Calculated surface energy and mean nearest-neighbour distance for films that contain ruthenium

Calculated values of the surface energy and mean nearest-neighbour distance are reported for 17 films that contain ruthenium. All calculations were performed with VASP at the PBEsol level.

```
crystal         crystal structure    film  surface energy (J/m²)  mean nearest-neighbour distance (Å)
Y3Ru(100)                    Pnma   3.6 Å                    1.2                                2.799
TaRu(11-20)                  R-3m   5.8 Å                    2.5                                2.601
TaNb2Ru9(0001)              P-3m1   6.7 Å                    2.7                                2.650
NiRuSi2(100)                 P2_1   4.6 Å                    2.7                                2.312
VRuO4(100)                   Cmmm  13.0 Å                    1.1                                1.884
FeRu2Sn(110)              Heusler   6.5 Å                    2.0                                2.581
RuMo(11-20)               WC type   9.6 Å                    3.0                                2.583
Al2CoRu(110)               P4/mmm   6.2 Å                    2.5                                2.474
PtRu(100)                  Pmn2_1   8.2 Å                    2.9                                2.572
IrRu(11-20)               WC type   4.1 Å                    3.6                                2.474
NiRuGe2(001)               P2_1/m  18.9 Å                    1.8                                2.380
Al3CuRu(110)                 I4mm   4.4 Å                    1.5                                2.558
RuRe(11-20)                  R-3m   5.4 Å                    3.3                                2.558
RuSb2(010)                   Pnnm  16.7 Å                    1.3                                2.591
ZrRuN2(11-20)                R-3m   6.6 Å                    2.9                                2.099
Ir6Ru(100)                   C2/m  12.7 Å                    3.6                                2.634
AlGaRu2(110)               P4/mmm   4.2 Å                    2.4                                2.573
```

A clear connection between mean nearest-neighbour distance and surface energy cannot be established from these data. Similar mean nearest-neighbour distances are obtained for FeRu2Sn(110) and RuRe(11-20) (2.581 Å against 2.558 Å), whereas their surface energies are clearly distinct (2.0 J/m² against 3.3 J/m²).